## Calculated distance to the site's neighbours and change in volume per atom of point defects in crystals that contain arsenic

The table below lists the distance to the site's neighbours and change in volume per atom of 14 point defects in crystals that contain arsenic, calculated with MACE-MPA-0 in MACE 0.3.16.

| crystal | crystal structure | defect | mean distance to neighbours (Å) | change in volume (%) |
|---|---|---|---|---|
| Al2SbAs | P-4m2 | Mg-doped, cell of 32 atoms | 2.6940 | 1.2 |
| Ga3SbAs2 | Cm | 16.7% Be | 2.3754 | -4.5 |
| Al6As5P | Cm | Sb-doped, cell of 24 atoms | 2.6214 | 1.8 |
| Al8As5P3 | Cm | Se-doped, cell of 32 atoms | 2.5512 | -0.5 |
| Ga5InAs6 | Pm | 8.33% Sn | 2.6629 | 2.0 |
| Al5As3P2 | R3m | Sn-doped, cell of 30 atoms | 2.6559 | 1.7 |
| Al3Sb2As | P3m1 | 12.5% Te | 2.7605 | 0.9 |
| Ba3BAsO3 | P6_3/mmc | 5.56% F | 1.4757 | 0.1 |
| Ga2AsP | R3m | 12.5% Si | 2.3833 | -1.2 |
| Ga4AsP3 | Cm | 8.33% Si | 2.3660 | 0.6 |
| Al3In2AsP4 | Imm2 | Hf-doped, cell of 30 atoms | 2.5322 | -0.3 |
| NaScAg2As2 | P-62m | Ca-doped, cell of 36 atoms | 3.2857 | 1.1 |
| MgGeAs2 | I-42d | Ta-doped, cell of 32 atoms | 2.4781 | 0.3 |
| In5As3N2 | R3m | Fe-doped, cell of 30 atoms | 2.1917 | -2.2 |

The largest distance to the site's neighbours belongs to Ca-doped NaScAg2As2, at 3.2857 Å. The smallest belongs to Ba3BAsO3 with 5.56% F, at 1.4757 Å. In most cases, the crystal with the larger change in volume per atom also has the larger distance to the site's neighbours.

Against the tendency, the distance to the site's neighbours of Sb-doped Al6As5P is smaller than that of Al3Sb2As with 12.5% Te (2.6214 Å against 2.7605 Å), even though Sb-doped Al6As5P has the larger change in volume per atom (1.8 % against 0.9 %). Comparing Ga4AsP3 with 8.33% Si with Se-doped Al8As5P3 gives another case of this kind. The change in volume per atom is larger for Ga4AsP3 with 8.33% Si, 0.6 % against -0.5 % for Se-doped Al8As5P3, but the distance to the site's neighbours of Ga4AsP3 with 8.33% Si, at 2.3660 Å, is smaller than the 2.5512 Å found for Se-doped Al8As5P3.